# Table of formation energies for crystals of space group R3m

For 10 crystals of space group R3m, formation energies were computed with rev-vdW-DF2, using Quantum ESPRESSO, and are collected below. The mean atomic mass is not a calculated result but follows directly from the formula.

```
crystal      mean atomic mass (u)  formation energy (eV/atom)
PbBi2Te4                   162.22                     −0.2510
SnPb2Sb2Te6                140.20                     −0.2123
GeSnBi2Te5                 138.59                     −0.1956
HfSnPbC                    129.10                      0.2100
Ga2BiBr                    107.08                     −0.2243
GePb6C7                     99.99                      1.1995
HfGeSnC                     95.46                      0.1858
ZnSiTe3                     95.25                     −0.0209
Si6GeC7                     23.23                      0.6291
KScH2F2                     20.68                     −1.9859
```

Across these crystals, mean atomic mass and formation energy do not follow each other in any evident way. Averaged over the 4 crystals that contain carbon, the formation energy is 0.5561 eV/atom. The remaining crystals average −0.4817 eV/atom. GePb6C7 has the highest formation energy of the set, 1.1995 eV/atom, while the lowest formation energy is that of KScH2F2, −1.9859 eV/atom.

Calculations of this type leave open whether all these crystals can be made, and a number of them exist only on paper.